Calculated ionisation energy and band gap for films that contain lithium

The table below lists the ionisation energy and band gap of 7 films that contain lithium, as calculated with revTPSS in VASP. The crystal structures had been relaxed with PBE before these calculations.

| crystal | crystal structure | film | ionisation energy (eV) | band gap (eV) |
|---|---|---|---|---|
| LiAlO2(001) | P4_12_12 | 9.4 Å | 6.3 | 3.933 |
| LiCoO2(11-20) | P6_3mc | 5.7 Å | 4.7 | 0.182 |
| Li2SnN2(10-11) | P-3m1 | 10.1 Å | 3.8 | 1.262 |
| BaLiBi(10-10) | P-62m | 7.3 Å | 2.7 | 0.486 |
| LiNO2(110) | Imm2 | 13.9 Å | 6.3 | 2.330 |
| Li4SeS(11-20) | R-3m | 8.3 Å | 5.3 | 3.579 |
| LiInTe2(110) | I-42d | 13.8 Å | 5.7 | 1.800 |

As the band gap increases, the ionisation energy mostly increases too. An exception is Li2SnN2(10-11). Its band gap of 1.262 eV exceeds the 0.182 eV of LiCoO2(11-20), but its ionisation energy, 3.8 eV, is lower than that of LiCoO2(11-20), 4.7 eV.